In the table that follows, each of 13 oxygen vacancies is listed with its maximum shift of a host atom, defect formation energy and outward shift of the neighbours, as calculated in the unnamed plane-wave code with PBEsol.

```
crystal     crystal structure                                               defect  max. shift of a host atom (Å)  defect formation energy (eV)  mean outward shift of neighbours (Å)
LaCe2O3                 P-3m1           O vacancy (next to 6 Ce), cell of 23 atoms                           0.03                         6.974                                  0.03
W4S3O5                      –     O vacancy (site 3 of 4), sheet, cell of 35 atoms                           0.06                         4.474                                  0.00
BeO                  P4_2/mnm                          O vacancy, cell of 31 atoms                           0.06                         1.780                                 −0.05
YScSiO5                    C2           O vacancy (site 2 of 10), cell of 31 atoms                           0.07                         6.595                                  0.03
ZrHf3O8                 P-4m2            O vacancy (site 2 of 4), cell of 47 atoms                           0.09                         5.964                                 −0.06
TiIrO4                   Cmmm  O vacancy (next to 2 Ir and 1 Ti), cell of 23 atoms                           0.10                         3.709                                 −0.06
Ba2ZrTiO6                P4mm           O vacancy (next to 2 Zr), cell of 29 atoms                           0.12                         6.641                                  0.06
ScFeBi2O6                  R3            O vacancy (site 1 of 2), cell of 29 atoms                           0.15                         3.975                                  0.04
CuBiTeO                P4/nmm                          O vacancy, cell of 31 atoms                           0.16                         3.119                                 −0.03
Ba2LaNbO6                I4/m            O vacancy (6-fold site), cell of 39 atoms                           0.16                         6.326                                  0.08
Mg3ZnO4                 Pm-3m  O vacancy (next to 4 Mg and 2 Zn), cell of 31 atoms                           0.22                         5.590                                 −0.03
Ba3Ti2SnO9               Cmm2  O vacancy (next to 1 Sn and 1 Ti), cell of 29 atoms                           0.27                         4.069                                 −0.06
Ti2MnCdO6                  Pc            O vacancy (site 3 of 6), cell of 39 atoms                           0.52                         4.964                                 −0.03
```

The maximum shift of a host atom ranges from 0.03 Å for the O vacancy in LaCe2O3 up to 0.52 Å for the O vacancy in Ti2MnCdO6. Sorting the crystals by maximum shift of a host atom leaves the defect formation energy scattered, so within this table the two are not clearly related. Among the crystals, 4 contain titanium. Their mean maximum shift of a host atom is 0.25 Å, against 0.11 Å for the others. Each defect is neutral, and its energy is calculated for atoms exchanged with the pure elements.